Listed here are minimum optical phonon frequency, elastic constant C44 and elastic constant C12 for 10 crystals that contain cobalt. They were obtained from calculations with SevenNet at the SevenNet-l3i5 level.

| crystal | structure | min. optical phonon at Γ (cm⁻¹) | C44 (GPa) | C12 (GPa) |
|---|---|---|---|---|
| CoIrRu2 | I4/mmm | 110 | 143 | 261.74 |
| Co3Ru4 | R-3m | 43 | 68 | 254.36 |
| FeCoB2 | I-4m2 | 142 | 109 | 199.54 |
| Co3IrSi4 | R3 | 104 | 63 | 170.90 |
| Co3WSi4 | R3 | 132 | 65 | 165.22 |
| CoRu3Si8 | Pm-3m | 47 | 12 | 151.33 |
| CoNiRuSi6 | P3m1 | 80 | 34 | 140.16 |
| Al5Co2Cu3 | P4/mmm | 57 | 48 | 122.92 |
| CoPtSi2Ge2 | R-3m | 63 | 18 | 110.75 |
| Rb2ZnCoCl6 | P-3m1 | 26 | 0 | 10.81 |

FeCoB2 has the highest minimum optical phonon frequency in this set (142 cm⁻¹). The lowest value is that of Rb2ZnCoCl6 (26 cm⁻¹). Crystals with a higher elastic constant C44 tend to have a higher minimum optical phonon frequency as well, though not in every case. A counterexample is Co3Ru4 against CoNiRuSi6: its elastic constant C44 is higher (68 GPa against 34 GPa), but its minimum optical phonon frequency of 43 cm⁻¹ is lower than the 80 cm⁻¹ of CoNiRuSi6. It is not shown here that all of these crystals are obtainable. Several may exist only on paper.